Calculated shear modulus and volume per atom of crystals of space group Pm-3m

For each of 17 crystals of space group Pm-3m, the table shows the shear modulus and volume per atom. These figures were computed with LDA, using GPAW 26.7.0.

```
crystal   shear modulus (GPa)  volume per atom (Å³)
TiIn3N4                  92.8                  11.6
Ca3PN                    60.0                  19.7
Mg3PbS4                  45.3                  19.4
Ca3ZnO4                  86.0                  12.2
Mg3CdO4                  95.8                  10.2
CaB6                     87.6                   9.8
CaZn3O4                  85.0                  10.3
ScAg3C                   38.7                  15.4
Y4P3S                    68.2                  21.0
Ca3AsCl3                 29.8                  25.1
Mg3PbSe4                 38.0                  22.2
Ca3PCl3                  31.5                  24.3
Hg3PbF8                  23.0                  14.1
LaSc3P4                  58.1                  20.0
Ca3SbN                   56.8                  21.5
Y4PS3                    62.2                  20.2
Sc4SbAs3                 53.5                  20.4
```

The volume per atom ranges from 9.8 Å³ for CaB6 to 25.1 Å³ for Ca3AsCl3. In most pairs of crystals, the one with the higher shear modulus has the smaller volume per atom. Compare Y4P3S with Hg3PbF8. With 68.2 GPa against 23.0 GPa, Y4P3S has the higher shear modulus. Its volume per atom, however, is larger, at 21.0 Å³ against 14.1 Å³. The 3 crystals that contain oxygen have a mean volume per atom of 10.9 Å³. For the others, the mean is 18.9 Å³. ScAg3C and Mg3PbSe4 have nearly the same shear modulus, 38.7 GPa and 38.0 GPa, but clearly different volumes per atom: 15.4 Å³ and 22.2 Å³.